# Table of volume per atom and maximum atomic spin moment for crystals of space group P-1 that contain oxygen

This table lists the volume per atom and maximum atomic spin moment of 18 crystals of space group P-1 that contain oxygen, calculated with PBE+U in VASP. The mean atomic mass column comes straight from the chemical formula, not from the calculations.

| crystal | mean atomic mass (u) | volume per atom (Å³) | max. spin moment of an atom (μB) |
|---|---|---|---|
| Li3ZnFe4O8 | 27 | 9.57 | 4.27 |
| Li4CoRh3O8 | 33 | 9.59 | 2.71 |
| Li3CoB3O7 | 16 | 9.82 | 2.73 |
| CrCo6O8 | 36 | 10.24 | 2.88 |
| MnFe2NiO6 | 32 | 10.26 | 4.24 |
| TiVMn2O6 | 30 | 10.54 | 4.60 |
| CrFe2Si2O8 | 27 | 11.43 | 4.32 |
| MnZn7Ge4O16 | 38 | 12.10 | 4.63 |
| Mn3CoAg3O8 | 45 | 13.25 | 3.91 |
| V3CoAg3O8 | 44 | 13.46 | 2.69 |
| TiMnMoO7 | 31 | 14.48 | 3.00 |
| YCrSnO5 | 42 | 15.42 | 1.12 |
| VSnBiO5 | 57 | 16.57 | 0.00 |
| K4MnSi2O7 | 27 | 17.81 | 4.56 |
| KMnW2O8 | 49 | 18.01 | 3.83 |
| K6FeSi2O8 | 28 | 18.13 | 3.71 |
| GdTeO3F | 59 | 18.45 | 6.84 |
| Cs4MnSn2O7 | 67 | 26.18 | 4.57 |

In this table, the volume per atom and the maximum atomic spin moment don't seem to be related in any clear way. The mean maximum atomic spin moment is 1.90 μB across the 3 crystals that contain tin, compared with 3.93 μB across the others. GdTeO3F comes out on top for maximum atomic spin moment with 6.84 μB, while VSnBiO5 sits at the bottom with 0.00 μB.